**Effective hole mass and mean nearest-neighbour distance for a set of crystals that contain oxygen**

This entry covers 9 crystals that contain oxygen. Their effective hole mass and mean nearest-neighbour distance were calculated with PBE, using GPAW 26.7.0. Mean atomic masses are taken from the formulas.

```
crystal           hole mass (mₑ)  mean atomic mass (u)  mean nearest-neighbour distance (Å)
ZrHfTi2O8 (Cmm2)             2.6                    41                                1.988
Ti3GeO8 (Pmmm)               2.2                    29                                1.947
Hf2SiSnO8 (P-1)              2.1                    53                                1.909
Si3GeO8 (P3)                 1.9                    24                                1.642
W2TeO9 (Cmmm)                1.7                    53                                1.912
ZrAl2PbO6 (R32)              1.4                    45                                1.992
ZrHf2O6 (P-3m1)              0.7                    60                                2.206
TaBiO4 (Cmmm)                0.4                    76                                2.057
Pb6Te5O (C2/m)               0.2                   158                                2.937
```

Crystals with a larger mean nearest-neighbour distance mostly have a higher mean atomic mass as well. The tendency has exceptions. Compare ZrHfTi2O8 with Hf2SiSnO8. The mean nearest-neighbour distance of ZrHfTi2O8 is larger, at 1.988 Å versus 1.909 Å. Its mean atomic mass, at 41 u versus 53 u, is lower all the same. The mean nearest-neighbour distance ranges from 1.642 Å for Si3GeO8 to 2.937 Å for Pb6Te5O.